**A table of formation energy, net spin moment per atom and volume per atom for crystals of space group P6/mmm**

The formation energy, net spin moment per atom and volume per atom given below for 15 crystals of space group P6/mmm come from calculations with PBE+U in VASP 6.6.1. The mean atomic mass needs no calculation, as it follows from the formula alone.

| crystal | formation energy (eV/atom) | net moment per atom (μB) | volume per atom (Å³) | mean atomic mass (u) |
|---|---|---|---|---|
| Gd3Co11Si4 | -0.44 | 0.756 | 13.92 | 68.5 |
| EuCo3Sn2 | -0.06 | 0.952 | 18.24 | 94.4 |
| GdAl3Pt2 | -1.01 | 0.400 | 18.10 | 104.7 |
| Gd3Mn6Co5B4 | -0.21 | 0.387 | 12.62 | 63.3 |
| GdLuNi8B2 | -0.50 | 0.586 | 12.30 | 68.6 |
| Gd2Tl2Bi3Sb | -0.29 | 0.000 | 31.75 | 184.0 |
| GdCo2Pb9 | 0.26 | 0.793 | 28.51 | 178.3 |
| GdFe4B | -0.21 | 0.094 | 13.17 | 65.2 |
| GdGa9Fe2 | -0.22 | 0.616 | 17.14 | 74.7 |
| Gd2Rh9B6 | -0.63 | 0.837 | 13.76 | 76.8 |
| GdRe6Sn6 | 0.24 | 0.539 | 19.21 | 152.8 |
| EuMn6Ga2Sn4 | -0.07 | 0.600 | 17.46 | 84.3 |
| GdFe6Si6 | -0.45 | 0.000 | 12.75 | 50.8 |
| EuGa2Ni3 | -0.41 | 1.164 | 15.80 | 77.9 |
| GdNi4C | -0.23 | 1.169 | 12.38 | 67.3 |

The mean atomic mass and the volume per atom broadly rise together: a higher mean atomic mass usually comes with a larger volume per atom. GdLuNi8B2 and GdFe4B run against this tendency. Although the mean atomic mass of GdLuNi8B2 is higher, 68.6 u as against 65.2 u, its volume per atom (12.30 Å³) is smaller than that of GdFe4B (13.17 Å³). The 4 crystals that contain boron have a mean volume per atom of 12.96 Å³, compared with 18.66 Å³ for the others. Gd2Tl2Bi3Sb stands out with the largest volume per atom, 31.75 Å³, whereas the smallest value, 12.30 Å³, is found for GdLuNi8B2.